For 8 films that contain tantalum, we calculated the mean nearest-neighbour distance, work function and density of states near the Fermi level with PBE, using CP2K, and collect the results in the following table.

| crystal | crystal structure | film | mean nearest-neighbour distance (Å) | work function (eV) | DOS within 0.2 eV of the Fermi level (states/eV per atom) |
|---|---|---|---|---|---|
| HfTa2C3(10-10) | P-3m1 | 8.3 Å | 2.0810 | 4.5 | 0.33 |
| Ta5Si4Ge6(0001) | – | 11 Å, Si at the surface | 2.5917 | 4.5 | 0.65 |
| Ta3Si5Ge(001) | – | 13 Å, Si at the surface | 2.5683 | 4.4 | 0.61 |
| Ta5Al4Ge6(0001) | – | 11 Å, Al at the surface | 2.6602 | 4.4 | 0.56 |
| Ta3Si3GeSn2(001) | – | 13 Å, Sn at the surface | 2.6526 | 4.1 | 0.64 |
| TaNb2Mo2(100) | – | 13 Å, Ta at the surface | 2.7112 | 3.9 | 0.86 |
| TaV3C2(10-10) | – | 10 Å, Ta at the surface | 2.0152 | 3.7 | 0.73 |
| ScTaAl2(100) | Pmn2_1 | 7.6 Å | 2.7559 | 3.4 | 0.83 |

In most cases, a larger work function goes together with a lower density of states near the Fermi level. A comparison of Ta5Si4Ge6(0001) with Ta3Si5Ge(001) runs against this tendency: Ta5Si4Ge6(0001) has a larger work function (4.5 eV against 4.4 eV), and yet its density of states near the Fermi level, 0.65 states/eV per atom, is higher than the 0.61 states/eV per atom of Ta3Si5Ge(001). Of all entries, TaNb2Mo2(100) shows the highest density of states near the Fermi level, at 0.86 states/eV per atom, while HfTa2C3(10-10) shows the lowest density of states near the Fermi level, at 0.33 states/eV per atom.